Calculated surface energy, ionisation energy and band gap are tabulated for 10 films that contain potassium. Calculations were done with PBE in GPAW.

```
crystal         crystal structure    film  surface energy (J/m²)  ionisation energy (eV)  band gap (eV)
KCaCO3F(11-20)              P-6m2  12.9 Å                  0.422                   5.696          3.941
K4ZnP2(11-20)                R-3m  14.2 Å                  0.301                   2.766          0.456
K2NaCl3(11-20)              P-3m1   6.5 Å                  0.255                   5.766          4.096
K3P(0001)                P6_3/mmc  10.1 Å                  0.207                   2.096          0.260
KCl(110)                CsCl type  16.3 Å                  0.181                   5.564          4.256
KF(001)                 rock salt   8.1 Å                  0.179                   5.990          5.131
KAlF4(100)                  I-4m2  14.6 Å                  0.161                   8.900          6.173
RbKAu2(110)               Heusler   5.8 Å                  0.147                   3.479          1.050
KSbS2(001)                   C2/c  11.9 Å                  0.128                   4.794          1.472
K2O(0001)                     P-3   9.1 Å                  0.003                   1.668          0.293
```

The ionisation energy and the surface energy appear unrelated here.